## Calculated volume per atom, density and minimum direct gap for crystals that contain oxygen

For 10 crystals that contain oxygen, the table gives the volume per atom, density and minimum direct gap as calculated with PBEsol in Quantum ESPRESSO. The mean atomic mass does not come from the calculations. It follows from the formula.

```
crystal    structure  mean atomic mass (u)  volume per atom (Å³)  density (g/cm³)  minimum direct gap (eV)
Y2MgGeO6      P4/mmm                 37.07                10.689            5.759                     2.92
Ca3HfTiO7       I4mm                 38.22                12.897            4.920                     2.00
Sr2ZrTiO6      Fm-3m                 41.03                12.885            5.288                     2.45
TaNb2VO10        P-4                 41.26                13.550            5.057                     2.17
V2GaBiO8         P-1                 42.38                11.459            6.142                     1.84
Y2SO2          P-3m1                 48.37                16.005            5.019                     3.25
HfSn2O6       I4/mmm                 56.88                10.882            8.679                     1.01
SrLaInO4        I4mm                 57.91                15.036            6.395                     3.68
CsNb2BiO7     P4/mmm                 58.15                15.371            6.282                     2.01
SrHf2PbO6     P4/mmm                 74.78                13.772            9.016                     3.53
```

On the whole, the crystals with the higher mean atomic mass also have the higher density. The tendency fails for Y2SO2 against Y2MgGeO6: the mean atomic mass of Y2SO2 is higher (48.37 u versus 37.07 u), and still its density is lower (5.019 g/cm³ versus 5.759 g/cm³). Y2SO2 has heavier atoms, yet it is the less dense of the two. The reason is that its atoms take up more room, 16.005 Å³ against 10.689 Å³ for Y2MgGeO6. Density is the mean atomic mass divided by the volume per atom, so the extra volume outweighs the extra mass. Likewise, CsNb2BiO7 has a higher mean atomic mass than HfSn2O6 (58.15 u against 56.88 u), and still its density of 6.282 g/cm³ is lower than the 8.679 g/cm³ we compute for HfSn2O6. Although the atoms of CsNb2BiO7 are heavier than those of HfSn2O6, they occupy more space: 15.371 Å³ per atom compared with 10.882 Å³. Density is mean atomic mass over volume per atom, so this difference in volume makes CsNb2BiO7 the less dense crystal. If we take the 3 crystals that contain hafnium, their density averages 7.538 g/cm³. The rest average 5.706 g/cm³. We find the highest density for SrHf2PbO6, at 9.016 g/cm³, and the lowest density for Ca3HfTiO7, at 4.920 g/cm³. Compare HfSn2O6 and SrLaInO4. Their mean atomic mass nearly matches (56.88 u, 57.91 u), while the density clearly differs (8.679 g/cm³, 6.395 g/cm³).